The following table gives effective electron mass, effective hole mass and minimum direct gap for each of 14 crystals of four elements, as calculated at the LDA level in CP2K. Before these calculations, all structures were relaxed with PBEsol.

```
crystal       structure  electron mass (mₑ)  hole mass (mₑ)  minimum direct gap (eV)
YSc2InN4          I-4m2               0.271            0.33                     0.63
Y3Sc2GaN6            Cm               0.225            0.48                     0.77
Al3GaB2N6          P31m               0.476            0.71                     3.91
ScAl2GaN4          P3m1               0.938            0.77                     2.87
Al4In3As4P3         R3m               0.078            0.19                     0.73
Cs2Sn2Br3Cl3       P4mm               0.392            0.15                     0.74
Cs2Tl2I3Cl3         R3m               0.229            0.65                     0.83
LaYAl2O6         P4/mmm               0.431            0.80                     3.37
AlGa4BN6           P3m1               0.275            0.56                     2.51
YSc2Al3N6            Cm               0.333            0.51                     1.20
Cs4MgAs2Cl12       R-3m               0.527            1.76                     3.02
Sc5AlGaN7            Cm               0.305            0.47                     1.01
Ga4InAs2P3           Cm               0.049            0.11                     0.60
Y2Sc2InN5          C2/m               0.354            0.56                     1.18
```

At the upper end of the effective electron mass column stands ScAl2GaN4 with 0.938 mₑ. At the lower end stands Ga4InAs2P3 with 0.049 mₑ. When the crystals are compared pairwise, the one with the larger minimum direct gap mostly has the larger effective electron mass too. Against this trend, AlGa4BN6 has a larger minimum direct gap than Cs2Sn2Br3Cl3 (2.51 eV versus 0.74 eV), and still the effective electron mass of AlGa4BN6 is smaller: 0.275 mₑ against 0.392 mₑ. The comparison of Y3Sc2GaN6 with YSc2InN4 also runs against the tendency. Although the minimum direct gap of Y3Sc2GaN6 is larger (0.77 eV against 0.63 eV), its effective electron mass of 0.225 mₑ is smaller than the 0.271 mₑ found for YSc2InN4. Averaged over the 4 crystals that contain indium, the effective electron mass is 0.188 mₑ. For the remaining crystals the average is 0.413 mₑ.